Calculated density of states near the Fermi level, mean nearest-neighbour distance and density for crystals of space group C2/m

I calculated the density of states near the Fermi level, mean nearest-neighbour distance and density of 7 crystals of space group C2/m with PBEsol in VASP, and the table below lists the results.

| crystal | DOS within 0.2 eV of the Fermi level (states/eV per atom) | mean nearest-neighbour distance (Å) | density (g/cm³) |
|---|---|---|---|
| Ga2AsN | 0.1 | 1.9834 | 5.7 |
| VCr2Te4 | 0.6 | 2.6852 | 7.1 |
| In6Sn | 0.4 | 3.1973 | 7.4 |
| HfGeN2 | 0.1 | 2.1529 | 9.4 |
| HfPbH6 | 0.1 | 2.0409 | 9.6 |
| Zr2Ta3C5 | 0.3 | 2.2376 | 11.3 |
| Ir6Ru | 0.9 | 2.6861 | 21.3 |

There is a tendency for the density of states near the Fermi level to be higher in crystals whose mean nearest-neighbour distance is larger, but it does not hold for every pair. Compare In6Sn with VCr2Te4: the first has the larger mean nearest-neighbour distance (3.1973 Å against 2.6852 Å) and still the lower density of states near the Fermi level (0.4 states/eV per atom against 0.6 states/eV per atom).